## Computed formation energy and volume per atom for crystals of space group C2/m that contain selenium

This brief covers 6 crystals of space group C2/m that contain selenium. Their formation energy and volume per atom, as listed in the table, were calculated with rev-vdW-DF2 in VASP 6.6.1.

```
crystal    formation energy (eV/atom)  volume per atom (Å³)
TiPt3Se8                        −0.52                 21.26
Pt2TeSeS2                       −0.38                 21.26
TaPt2Se6                        −0.43                 22.01
MnSbSe3                         −0.26                 24.00
Sb2TeSe2                        −0.23                 29.01
Sb4Te5Se                        −0.16                 31.77
```

Among the crystals listed, Sb4Te5Se has the highest formation energy (−0.16 eV/atom) and TiPt3Se8 the lowest (−0.52 eV/atom). In general, the formation energy is higher where the volume per atom is larger, although the trend is not strict. The tendency does not hold for TaPt2Se6 compared with Pt2TeSeS2. Although the volume per atom of TaPt2Se6 is larger, 22.01 Å³ as opposed to 21.26 Å³, its formation energy of −0.43 eV/atom is lower than the −0.38 eV/atom of Pt2TeSeS2. The 3 crystals that contain antimony have a mean formation energy of −0.22 eV/atom, compared with −0.44 eV/atom for the rest.